**Point defects in crystals that contain aluminium: maximum shift of a host atom and gap between filled and empty levels**

This table gives calculated values of the maximum shift of a host atom and gap between filled and empty levels for 7 point defects in crystals that contain aluminium, obtained with r2SCAN in VASP.

```
crystal      crystal structure                                                      defect  max. shift of a host atom (Å)  gap between filled and empty levels (eV)
AlGa2In2As5                 Cm        As vacancy (next to 3 Ga and 1 In), cell of 29 atoms                            1.0                                     0.000
AlGaIn2O6                   Cm                            O interstitial, cell of 31 atoms                            0.8                                     2.253
Al2InBP4                    Cm                   P vacancy (site 3 of 4), cell of 31 atoms                            0.7                                     0.000
Al6As5P                     Pm                           Al interstitial, cell of 25 atoms                            0.2                                     0.000
AlGa3AsP3                 P3m1  Al-on-P antisite (next to 1 Al and 3 Ga), cell of 32 atoms                            0.2                                     0.000
AlInAsP                     Pm                           Al interstitial, cell of 25 atoms                            0.1                                     0.000
AlN                   wurtzite                            H interstitial, cell of 37 atoms                            0.0                                     0.836
```

Knowing the gap between filled and empty levels of a crystal in this table does not allow a useful estimate of its maximum shift of a host atom.